## Data: bulk modulus, Young's modulus and mean nearest-neighbour distance of crystals that contain cadmium

Below are bulk modulus, Young's modulus and mean nearest-neighbour distance for 9 crystals that contain cadmium. The values were computed with WC, using SIESTA.

```
crystal           bulk modulus (GPa)  Young's modulus (GPa)  mean nearest-neighbour distance (Å)
CdPb2Te3 (P-3m1)                  48                     52                                3.124
Cd3HgSe4 (P-43m)                  54                     35                                2.646
CdHg3Se4 (P-43m)                  54                     33                                2.660
CdHgSeS (P3m1)                    59                     35                                2.574
CaCdPF (P4/nmm)                   66                     79                                2.516
MgCdO2 (P-4m2)                   108                     73                                2.051
ZnCdO2 (Cm)                      135                     52                                2.030
ZnCdO2 (Pmc2_1)                  136                     56                                2.014
Zn3CdO4 (P-43m)                  158                    108                                2.006
```

As a tendency, mean nearest-neighbour distance is smaller in crystals whose bulk modulus is higher. The largest mean nearest-neighbour distance belongs to CdPb2Te3, at 3.124 Å. The smallest belongs to Zn3CdO4, at 2.006 Å.